# Films that contain tellurium: electron affinity, ionisation energy and band gap

The table below lists the calculated electron affinity, ionisation energy and band gap of 12 films that contain tellurium. All values were obtained with HSE06 in VASP. Before these calculations, all structures were relaxed with PBEsol.

```
crystal          crystal structure                     film  electron affinity (eV)  ionisation energy (eV)  band gap (eV)
MgCdTe2(11-20)                 R3m                    4.6 Å                   2.966                    6.15          3.187
Zn2TeS(11-20)                 P3m1                    6.1 Å                   3.120                    6.16          3.039
Zn2TeSe(11-20)                P3m1                    8.3 Å                   3.132                    6.03          2.902
Zn3TeSe2(10-10)                  –  10 Å, Te at the surface                   3.230                    5.32          2.090
GaAgTe2(110)                 I-42d                    8.9 Å                   3.675                    5.67          1.991
HgZnTe2(11-20)                 R3m                    8.9 Å                   3.683                    5.52          1.835
YInTeSe(11-20)                 R3m                    6.3 Å                   2.891                    4.58          1.691
HgTe(110)              zinc blende                    6.9 Å                   3.873                    5.29          1.416
Sc2GeTe4(100)                I-4m2                    5.8 Å                   3.849                    5.16          1.315
InTe(010)                     C2/m                    4.4 Å                   4.136                    5.43          1.297
Pb4TeSe2S(110)                P4mm                   12.3 Å                   3.417                    4.68          1.265
Hg3Te2Se(11-20)               P3m1                    9.1 Å                   4.213                    5.45          1.241
```

- The largest electron affinity in the table belongs to Hg3Te2Se(11-20), at 4.213 eV, and the smallest to YInTeSe(11-20), at 2.891 eV.
- When the crystals are compared pairwise, the one with the larger electron affinity mostly has the smaller band gap.
- An exception is found in Zn2TeSe(11-20) and YInTeSe(11-20). The electron affinity is 3.132 eV for Zn2TeSe(11-20) and 2.891 eV for YInTeSe(11-20), so Zn2TeSe(11-20) has the larger electron affinity, while its band gap, 2.902 eV, is larger than that of YInTeSe(11-20), 1.691 eV.
- Among the entries, 3 contain mercury. Their mean electron affinity is 3.923 eV, compared with 3.380 eV for the rest.